# Computed mean nearest-neighbour distance and Young's modulus for crystals that contain titanium

The table below lists the mean nearest-neighbour distance and Young's modulus of 8 crystals that contain titanium, all calculated with LDA in the unnamed plane-wave code.

```
crystal      structure  mean nearest-neighbour distance (Å)  Young's modulus (GPa)
BaSrTiSnO6        Pmm2                                2.092                    246
MgTiO3             R-3                                1.884                    244
Ti2NbN3           C2/m                                2.096                    487
Ti2Pt2SiGe       P-4m2                                2.520                    189
TiPt3       Cu3Au type                                2.739                    340
ScTiN2          P4/mmm                                2.143                    484
TiTaAl2           C2/m                                2.767                    189
TiO2          P4_2/mnm                                1.928                    299
```

Knowing the Young's modulus of a crystal in this set tells you little about its mean nearest-neighbour distance. At the top end of the mean nearest-neighbour distance range sits TiTaAl2 with 2.767 Å, and at the bottom end sits MgTiO3 with 1.884 Å.